Table of ionisation energy, electron affinity and band gap for films with (110) faces

The table lists 17 films with (110) faces. For each, it gives the ionisation energy, electron affinity and band gap. All values were calculated with PBEsol in VASP 6.6.1.

| crystal | crystal structure | film | ionisation energy (eV) | electron affinity (eV) | band gap (eV) |
|---|---|---|---|---|---|
| SrF2(110) | fluorite | 8.2 Å | 6.595 | 0.9 | 5.67 |
| ZrSiO4(110) | I4_1/amd | 7.0 Å | 7.809 | 3.6 | 4.20 |
| SiO2(110) | I-42d | 8.8 Å | 8.152 | 4.5 | 3.65 |
| YVO4(110) | I4_1/amd | 7.5 Å | 7.504 | 4.8 | 2.72 |
| SiGe3(110) | C2/m | 3.8 Å, H-capped | 5.451 | 2.8 | 2.61 |
| SiC(110) | zinc blende | 6.2 Å, H-capped | 5.153 | 2.8 | 2.33 |
| Sr2SnO4(110) | Cmce | 10.4 Å | 5.129 | 2.9 | 2.22 |
| LiInSe2(110) | I-42d | 8.4 Å | 6.014 | 4.2 | 1.85 |
| ZnTe(110) | zinc blende | 15.0 Å | 5.130 | 3.5 | 1.60 |
| HgS(110) | zinc blende | 4.2 Å | 5.533 | 4.3 | 1.21 |
| Cd2TeSe(110) | – | 9 Å, Se at the surface | 5.489 | 4.3 | 1.15 |
| AlN(110) | – | 9 Å, Al at the surface | 4.581 | 3.5 | 1.05 |
| Sn(110) | Ia-3 | 5.6 Å, H-capped | 4.778 | 3.8 | 0.95 |
| Si(110) | diamond | 11.5 Å, H-capped | 4.641 | 3.8 | 0.84 |
| GaCuSe2(110) | I-42d | 13.8 Å | 5.085 | 4.2 | 0.84 |
| CaYAsS(110) | P4/mmm | 5.7 Å | 4.154 | 3.5 | 0.67 |
| WSiO4(110) | I4_1md | 6.5 Å | 4.774 | 4.5 | 0.30 |

Compare the ionisation energy with the band gap. Crystals with a higher ionisation energy mostly have a larger band gap too. This is a tendency, not a rule. An exception is Cd2TeSe(110) compared with Sr2SnO4(110). Its ionisation energy is higher: 5.489 eV versus 5.129 eV. Its band gap is smaller: 1.15 eV versus 2.22 eV.

5 of the crystals contain oxygen. Their mean ionisation energy is 6.674 eV. For the others it is 5.217 eV. Among these crystals, SiO2(110) has the highest ionisation energy. CaYAsS(110) has the lowest one.